The distance to the site's neighbours and change in volume per atom of point defects in crystals that contain germanium

For 7 point defects in crystals that contain germanium, the distance to the site's neighbours and change in volume per atom were calculated with PET-OMAD-S in UPET, and the results are collected in the following table.

```
crystal      crystal structure                      defect  mean distance to neighbours (Å)  change in volume (%)
Si5Ge2                    Imma                     12.5% C                            2.038                  −4.4
Si3Ge4Sn                    Cm                       25% C                            2.110                 −14.6
SiGe7                       R3   B-doped, cell of 32 atoms                            2.111                  −3.1
Si4Ge3Sn2C3               P3m1  Bi-doped, cell of 36 atoms                            2.325                   1.4
Si5Ge3C2                   R3m  Ga-doped, cell of 30 atoms                            2.351                  −0.2
Si2Ge                       Cm                     6.25% P                            2.366                  −0.5
TiGe2                     Fddd  Al-doped, cell of 36 atoms                            2.765                   0.0
```

Crystals with a larger distance to the site's neighbours tend to have a larger change in volume per atom as well. Comparison of Si2Ge with 6.25% P with Bi-doped Si4Ge3Sn2C3 shows a departure from this pattern. The distance to the site's neighbours of Si2Ge with 6.25% P is larger (2.366 Å compared with 2.325 Å), whereas its change in volume per atom is smaller (−0.5 % compared with 1.4 %). The distance to the site's neighbours ranges from 2.038 Å for Si5Ge2 with 12.5% C to 2.765 Å for Al-doped TiGe2. The crystals Si3Ge4Sn with 25% C and B-doped SiGe7 have nearly the same distance to the site's neighbours (2.110 Å and 2.111 Å), yet their changes in volume per atom differ clearly (−14.6 % and −3.1 %).